# Calculated mean nearest-neighbour distance and formation energy of crystals that contain cobalt

The table lists the mean nearest-neighbour distance and formation energy of 13 crystals that contain cobalt, calculated with HSE06 in the unnamed plane-wave code. The mean atomic mass is not a calculated result. It follows from the formula.

| crystal | structure | mean nearest-neighbour distance (Å) | formation energy (eV/atom) | mean atomic mass (u) |
|---|---|---|---|---|
| Al8Co3Ni | Pm-3m | 2.42 | -0.18 | 38 |
| AlCo2Si2 | P-3m1 | 2.26 | -0.36 | 40 |
| Nb2CoNi2Si4 | P3m1 | 2.34 | -0.16 | 53 |
| CoNi2Mo2Si4 | P3m1 | 2.32 | 0.01 | 53 |
| Al6Co2RhRu3 | Cmmm | 2.51 | -0.81 | 57 |
| CoNi | CsCl type | 2.46 | -0.05 | 59 |
| Al6CoRh2Ru3 | Cmmm | 2.53 | -0.98 | 61 |
| Nb3V3CoRh | R3 | 2.48 | -0.14 | 74 |
| Hf2Co4Si3Ge | Amm2 | 2.34 | -0.53 | 75 |
| Nb3Co | Pm-3n | 2.59 | 0.13 | 84 |
| InCo4Sn2Sb | I4/mmm | 2.51 | 0.62 | 89 |
| CoPd8 | I4/mmm | 2.72 | -0.21 | 101 |
| CoPb2 | I4/mcm | 2.82 | 0.52 | 158 |

The largest mean nearest-neighbour distance belongs to CoPb2, at 2.82 Å. The smallest mean nearest-neighbour distance belongs to AlCo2Si2, at 2.26 Å. A larger mean nearest-neighbour distance mostly goes with a higher mean atomic mass in this table. Compare Al6Co2RhRu3 and Hf2Co4Si3Ge: mean nearest-neighbour distance 2.51 Å against 2.34 Å, mean atomic mass 57 u against 75 u. Despite the larger mean nearest-neighbour distance, Al6Co2RhRu3 has the lower mean atomic mass.